This table holds electron affinity, ionisation energy and minimum direct gap for 7 films with (11-20) faces that contain nitrogen. The calculations used PBE as implemented in CP2K 2026.2.

```
crystal,crystal structure,film,electron affinity (eV),ionisation energy (eV),minimum direct gap (eV)
Sc2AlInN4(11-20),P3m1,8.7 Å,3.0,4.4,1.442
ScAl6In2N9(11-20),–,"10 Å, Sc at the surface",3.0,4.5,1.573
In2B2P3N(11-20),–,"7 Å, N at the surface",3.8,4.6,0.811
Al5In2N7(11-20),–,"11 Å, In at the surface",3.8,5.1,1.389
Al2InN3(11-20),–,"10 Å, In at the surface",4.1,5.2,1.124
Al6GaIn2N9(11-20),–,"10 Å, Ga at the surface",4.2,5.5,1.386
Al2Ga5In3N10(11-20),–,"8 Å, Al at the surface",4.6,5.6,1.033
```

Across the table, the minimum direct gap ranges from 0.811 eV for In2B2P3N(11-20) to 1.573 eV for ScAl6In2N9(11-20). A larger electron affinity tends to go with a smaller minimum direct gap. The trend fails for Al6GaIn2N9(11-20) and In2B2P3N(11-20). Al6GaIn2N9(11-20) has the larger electron affinity of the two, 4.2 eV against 3.8 eV. Still, its minimum direct gap is larger, at 1.386 eV against 0.811 eV.